The table lists the volume per atom, density and lattice parameter c of 6 crystals of space group P4/nmm that contain tellurium, calculated with rev-vdW-DF2 in CP2K.

| crystal | volume per atom (Å³) | density (g/cm³) | c (Å) |
|---|---|---|---|
| ZrSnTe | 25.0 | 7.47 | 8.8075 |
| ZrGeTe | 22.2 | 7.25 | 8.7082 |
| ZrSiTe | 22.4 | 6.10 | 9.7641 |
| SrCuTeF | 20.9 | 5.92 | 9.1537 |
| SiSnTe | 26.5 | 5.73 | 11.0033 |
| KLiTe | 29.4 | 3.27 | 7.7548 |

SiSnTe shows the largest lattice parameter c, 11.0033 Å. At the other end, KLiTe has the smallest lattice parameter c, 7.7548 Å. We find no clear link between the lattice parameter c and the volume per atom in this set. The series ZrSiTe 9.7641 Å, ZrGeTe 8.7082 Å, ZrSnTe 8.8075 Å replaces one element by the next one down its group. The lattice parameter c does not follow this order in a single direction.